### Calculated bulk modulus, basal-plane Drude plasma energy and maximum zone-centre phonon frequency without LO shift: crystals of three elements

Each row holds one of 15 crystals of three elements. The columns give bulk modulus, basal-plane Drude plasma energy and maximum zone-centre phonon frequency without LO shift. The values come from calculations with PBEsol in the unnamed plane-wave code.

```
crystal,bulk modulus (GPa),basal-plane Drude plasma energy (eV),"max. phonon at Γ, no LO shift (cm⁻¹)"
WSiGe (P4/nmm),208.34,2.582,406.17
Zr2BC (P-3m1),199.65,3.925,540.27
Zr2TiIn (P4/mmm),102.68,4.363,253.33
Mo2SbAs (P-6m2),177.84,4.465,283.19
SrNiGe3 (I4mm),85.17,5.196,241.92
Ti3C2N (I4/mmm),280.51,5.197,655.51
Ti2AlAg (I4/mmm),122.06,5.306,324.86
LiAgGe (P6_3/mmc),68.62,5.768,359.76
AlNiRh (P3m1),198.33,6.003,389.22
Ti2CuAg (P4/mmm),132.95,6.181,233.30
TiAgPt2 (P-6m2),183.81,7.096,303.01
CuAgSn (R-3m),90.24,7.199,201.72
CuAuSn (R-3m),101.61,7.540,200.45
Cu2SnSb (P-6m2),93.99,7.577,228.68
Ag2AuSn (P-3m1),100.00,8.756,162.70
```

Of the crystals in the table, Ag2AuSn has the highest basal-plane Drude plasma energy, at 8.756 eV. The lowest basal-plane Drude plasma energy belongs to WSiGe, at 2.582 eV. The maximum zone-centre phonon frequency without LO shift and the basal-plane Drude plasma energy tend to move in opposite directions in this table. The tendency fails for AlNiRh and Zr2TiIn. The maximum zone-centre phonon frequency without LO shift is 389.22 cm⁻¹ for AlNiRh and 253.33 cm⁻¹ for Zr2TiIn. The basal-plane Drude plasma energy is 6.003 eV for AlNiRh and 4.363 eV for Zr2TiIn, so that of AlNiRh is higher. The 4 crystals that contain tin have a mean basal-plane Drude plasma energy of 7.768 eV. For the others the mean is 5.098 eV.